The table below lists the birefringence, refractive index, Young's modulus and longitudinal speed of sound of 11 crystals of four elements. All values were calculated with PBEsol in VASP.

| crystal | structure | birefringence, extraordinary less ordinary index | long-wavelength refractive index | Young's modulus (GPa) | longitudinal speed of sound (km/s) |
|---|---|---|---|---|---|
| TiPbBi2O6 | R3 | -0.2242 | 2.76 | 49.3 | 3.57 |
| GaBP2O8 | P-4 | 0.0371 | 1.61 | 67.9 | 5.06 |
| Zn2BeSeS2 | I-4m2 | 0.0068 | 2.50 | 99.0 | 5.54 |
| Ba2TiPbO6 | Fm-3m | 0.0000 | 2.48 | 216.5 | 5.96 |
| Ba2ZrTiO6 | P4mm | -0.0891 | 2.32 | 233.2 | 6.68 |
| TaAlPb2O6 | Fm-3m | 0.0000 | 2.57 | 250.0 | 5.66 |
| Ba2TiSnO6 | P4/mmm | -0.0321 | 2.34 | 259.4 | 6.73 |
| BaSrTi2O6 | Fm-3m | 0.0000 | 2.56 | 289.2 | 7.74 |
| ScAl2InN4 | R3m | -0.0027 | 2.74 | 345.9 | 8.59 |
| ScAl2InN4 | R-3m | 0.0263 | 2.77 | 363.6 | 8.71 |
| Si4GePbN8 | F-43m | 0.0000 | 2.60 | 393.5 | 8.58 |

The longitudinal speed of sound ranges from 3.57 km/s for TiPbBi2O6 to 8.71 km/s for ScAl2InN4 (R-3m). The longitudinal speed of sound and the Young's modulus tend to go together in this table: a higher longitudinal speed of sound usually comes with a higher Young's modulus.

Compare Ba2TiPbO6 with TaAlPb2O6. Although Ba2TiPbO6 has the higher longitudinal speed of sound (5.96 km/s versus 5.66 km/s), its Young's modulus of 216.5 GPa is lower than the 250.0 GPa of TaAlPb2O6. The 3 crystals that contain nitrogen have a mean longitudinal speed of sound of 8.63 km/s, compared with 5.87 km/s for the others.